### Mean nearest-neighbour distance, surface energy, band gap and electron affinity of films with (11-20) faces

For 7 films with (11-20) faces, the mean nearest-neighbour distance, surface energy, band gap and electron affinity were calculated with r2SCAN using the unnamed code, and the results are given below.

```
crystal	crystal structure	film	mean nearest-neighbour distance (Å)	surface energy (J/m²)	band gap (eV)	electron affinity (eV)
GaInF6(11-20)	R-3	12.9 Å	1.8889	0.852	4.085	6.04
AlGaO3(11-20)	R-3	4.9 Å	1.8264	1.859	2.758	4.28
ScInO3(11-20)	R3c	8.1 Å	2.0459	1.550	2.575	4.22
Cd5SeS4(11-20)	R3m	8.3 Å	2.4984	0.425	2.021	4.18
SnPb3O6(11-20)	R-3	5.9 Å	2.0801	0.572	1.552	3.71
ScInS2(11-20)	P6_3/mmc	5.5 Å	2.5800	0.677	1.247	3.23
GaCdSbSe(11-20)	R3m	19.4 Å	2.5502	0.432	1.049	4.07
```

GaInF6(11-20) has the largest electron affinity, 6.04 eV, while ScInS2(11-20) has the smallest, 3.23 eV. The band gap and the electron affinity tend to rise together: a larger band gap usually goes with a larger electron affinity.

The tendency does not hold for SnPb3O6(11-20) and GaCdSbSe(11-20). Although the band gap of SnPb3O6(11-20), 1.552 eV, is larger than that of GaCdSbSe(11-20), 1.049 eV, its electron affinity of 3.71 eV is smaller than the 4.07 eV of GaCdSbSe(11-20). Averaged over the 3 crystals that contain gallium, the electron affinity is 4.80 eV. For the rest it is 3.83 eV.